Table of distance to the site's neighbours and substitution energy for arsenic-doped crystals

Calculations with LDA in GPAW 26.7.0 supplied the distance to the site's neighbours and substitution energy of the 19 arsenic-doped crystals shown in the table.

```
crystal  crystal structure                                                              defect  mean distance to neighbours (Å)  substitution energy (eV)
ZnS                    R3m                                          As-doped, cell of 24 atoms                             2.36                     2.653
Mg3SeS2              P-3m1                                          As-doped, cell of 24 atoms                             2.66                     2.351
SiC                   R-3m                                          As-doped, cell of 28 atoms                             1.96                     1.767
W2Se3S                P3m1                                          As-doped, cell of 24 atoms                             2.53                     1.443
WSi2                I4/mmm                                          As-doped, cell of 27 atoms                             2.63                     1.265
Cd2TeSe               P3m1                                          As-doped, cell of 36 atoms                             2.54                     1.244
NbSiC2              P6_3mc                                          As-doped, cell of 32 atoms                             2.42                     1.062
Ta2Si               I4/mcm                                          As-doped, cell of 24 atoms                             2.62                     0.815
SiGe                  R-3m                                          As-doped, cell of 28 atoms                             2.45                     0.488
Si11Ge                P3m1                                          As-doped, cell of 36 atoms                             2.42                     0.416
Si2Ge                 P3m1                                          As-doped, cell of 48 atoms                             2.45                     0.392
Ge7Sn                 P3m1                                          As-doped, cell of 32 atoms                             2.52                     0.353
Si5Ge                 P2/m                                          As-doped, cell of 24 atoms                             2.43                     0.341
Si9Ge                  R3m                                          As-doped, cell of 40 atoms                             2.42                     0.310
Si7Ge                  R3m  As-doped, +1% biaxial strain in the (0001) plane, cell of 32 atoms                             2.43                     0.310
GaP            zinc blende                                          As-doped, cell of 32 atoms                             2.41                     0.183
Si2GeSn               P3m1                                          As-doped, cell of 32 atoms                             2.56                     0.116
SiGe7                   R3                                          As-doped, cell of 32 atoms                             2.50                     0.065
Ti4GeC3              P-43m                                          As-doped, cell of 32 atoms                             2.39                    −1.758
```

The table shows no clear relation between the substitution energy and the distance to the site's neighbours. Of all entries, the highest substitution energy belongs to As-doped ZnS (2.653 eV) and the lowest substitution energy to As-doped Ti4GeC3 (−1.758 eV). Each defect is neutral, and its energy is calculated for atoms exchanged with the pure elements.